### Results for point defects in crystals that contain silicon: outward shift of the neighbours and maximum shift of a host atom

What follows is a table of 9 point defects in crystals that contain silicon together with their outward shift of the neighbours and maximum shift of a host atom, each value calculated with LDA in GPAW.

\begin{tabular}{lrrrr}
\hline
crystal & crystal structure & defect & mean outward shift of neighbours (Å) & max. shift of a host atom (Å) \\
\hline
Si2Ge3C & P3m1 & Ge vacancy (next to 3 Ge and 1 Si), cell of 23 atoms & -0.4 & 0.408 \\
ZrBeSi & P6\_3/mmc & Si vacancy, cell of 23 atoms & -0.1 & 0.106 \\
SiGe3 & P6\_3mc & Si vacancy, cell of 31 atoms & -0.3 & 0.675 \\
SiGe & Pmm2 & Ge vacancy (site 4 of 4), cell of 23 atoms & -0.4 & 0.452 \\
Ti2Pt2SiGe & P-4m2 & Pt vacancy (next to 4 Ge and 4 Ti), cell of 23 atoms & -0.2 & 0.255 \\
RuSi & P2\_13 & Si vacancy, cell of 31 atoms & 0.0 & 0.105 \\
CdSiP2 & P3m1 & Cd-on-P antisite (next to 1 Cd and 3 Si), cell of 36 atoms & 0.2 & 0.363 \\
SiGe9 & R3m & Ge vacancy (site 7 of 9), cell of 29 atoms & -0.4 & 0.512 \\
SiC & zinc blende & Si-on-C antisite, cell of 54 atoms & 0.2 & 0.241 \\
\hline
\end{tabular}

- The 5 crystals that contain germanium have a mean outward shift of the neighbours of −0.3 Å, while the remaining crystals average 0.1 Å.
- As a broad tendency, the crystals with a larger maximum shift of a host atom are the ones with a smaller outward shift of the neighbours, though not in every case.
- Not every pair fits the tendency. The maximum shift of a host atom of the Cd-on-P antisite in CdSiP2 (0.363 Å) is larger than that of the Si vacancy in ZrBeSi (0.106 Å), but the outward shift of the neighbours of the Cd-on-P antisite in CdSiP2, 0.2 Å, is larger than the −0.1 Å found for the Si vacancy in ZrBeSi.